**Calculated refractive indices at 193 nm: crystals of space group I-42d**

Here 8 crystals of space group I-42d are listed with refractive indices at 193 nm. These values were calculated in VASP 6.6.1 with r2SCAN. The mean atomic mass is not a calculated result. It follows from the formula.

```
crystal,mean atomic mass (u),refractive index at 193 nm
SiSnAs2,74.2,0.965
GePbP2,85.4,0.972
GeSnP2,63.3,1.110
BeGeP2,35.9,1.747
CuGeP2,49.5,1.906
CuAsN2,41.6,2.245
CuBS2,34.6,2.336
AgGaS2,60.4,2.570
```

The table shows a tendency. As the mean atomic mass grows, the refractive index at 193 nm mostly falls. The tendency fails for AgGaS2 and BeGeP2. The mean atomic mass is 60.4 u for AgGaS2 and 35.9 u for BeGeP2. The refractive index at 193 nm is 2.570 for AgGaS2 and 1.747 for BeGeP2, so that of AgGaS2 is higher. At 2.570, AgGaS2 has the highest refractive index at 193 nm in the table. At the other end stands SiSnAs2, with 0.965.